**Computed density of states near the Fermi level, maximum zone-centre phonon frequency without LO shift and minimum optical phonon frequency across crystals of two elements**

The table lists density of states near the Fermi level, maximum zone-centre phonon frequency without LO shift and minimum optical phonon frequency for 12 crystals of two elements. All values were calculated with PW91 in GPAW 26.7.0.

| crystal | structure | DOS within 0.2 eV of the Fermi level (states/eV per atom) | max. phonon at Γ, no LO shift (cm⁻¹) | min. optical phonon at Γ (cm⁻¹) |
|---|---|---|---|---|
| HfB2 | P6/mmm | 0.102 | 794.09 | 434.21 |
| InC | P6_3/mmc | 0.454 | 468.01 | 63.95 |
| Al2Pt | antifluorite | 0.399 | 284.87 | 227.70 |
| Fe3Ge | Cu3Au type | 0.731 | 272.81 | 164.65 |
| Fe3Sn | Cu3Au type | 0.799 | 250.08 | 117.75 |
| CuIr | P4/mmm | 1.580 | 233.87 | 150.38 |
| Cu3Pt | Cu3Au type | 0.414 | 220.84 | 132.14 |
| Ag3Pt | Cu3Au type | 0.282 | 169.41 | 106.26 |
| Mg2Bi | antifluorite | 0.710 | 150.13 | 139.73 |
| Hg2Pt | antifluorite | 0.336 | 105.19 | 79.97 |
| K3Ba | Fm-3m | 1.203 | 79.06 | 55.62 |
| CsK3 | Fm-3m | 0.925 | 63.19 | 45.52 |

Minimum optical phonon frequency and maximum zone-centre phonon frequency without LO shift tend to move together. Where the minimum optical phonon frequency is higher, the maximum zone-centre phonon frequency without LO shift is mostly higher. One exception is Mg2Bi compared with InC. The minimum optical phonon frequency of Mg2Bi is higher (139.73 cm⁻¹ against 63.95 cm⁻¹). Its maximum zone-centre phonon frequency without LO shift, 150.13 cm⁻¹, is still lower than the 468.01 cm⁻¹ of InC. Minimum optical phonon frequency spans from 45.52 cm⁻¹ for CsK3 to 434.21 cm⁻¹ for HfB2. So HfB2 has the highest minimum optical phonon frequency and CsK3 the lowest minimum optical phonon frequency.